**Electron affinity, minimum direct gap and ionisation energy for a set of films that contain oxygen**

Here you find 14 films that contain oxygen. For each of them, the electron affinity, minimum direct gap and ionisation energy were calculated with HSEsol in VASP 6.6.1, and the table shows the results. Note the two steps: the structures were relaxed with r2SCAN, and the properties were calculated afterwards with a different method.

| crystal | crystal structure | film | electron affinity (eV) | minimum direct gap (eV) | ionisation energy (eV) |
|---|---|---|---|---|---|
| PbO2(110) | rutile | 7.1 Å | 7.48 | 1.32 | 8.800 |
| LiGaPb2O6(10-10) | P-31m | 9.3 Å | 5.79 | 1.90 | 7.484 |
| Ta2O5(001) | C2/c | 13.4 Å | 5.36 | 4.28 | 9.550 |
| MgV2O6(010) | C2/m | 5.2 Å | 4.73 | 4.12 | 8.847 |
| BiVO4(110) | I4_1/amd | 5.2 Å | 4.16 | 4.69 | 8.848 |
| Cu2O(111) | Pn-3m | 12.1 Å | 3.87 | 1.82 | 5.695 |
| HfTiO4(100) | I-4m2 | 5.8 Å | 3.64 | 4.37 | 7.761 |
| SrBiIO2(100) | Cmcm | 5.9 Å | 3.52 | 3.62 | 7.132 |
| Sr2TiSnO6(100) | I4/m | 8.4 Å | 3.44 | 3.93 | 7.340 |
| CaTiO3(001) | Pnma | 10.7 Å | 3.04 | 4.18 | 7.224 |
| ZrTiO4(010) | P2_1/m | 3.8 Å | 3.03 | 5.70 | 8.703 |
| MgZnO2(001) | I4_1/amd | 10.6 Å | 2.60 | 4.40 | 5.548 |
| LaZnSbO(100) | P4/nmm | 8.4 Å | 2.19 | 1.18 | 3.367 |
| Y2ScAlO6(11-20) | P-6m2 | 7.1 Å | 1.54 | 4.61 | 6.155 |

On the whole, the ionisation energy rises with the electron affinity: where the electron affinity is larger, the ionisation energy is mostly higher too. One exception is Cu2O(111), whose electron affinity of 3.87 eV is larger than the 3.03 eV of ZrTiO4(010), whilst its ionisation energy, 5.695 eV, is lower than 8.703 eV.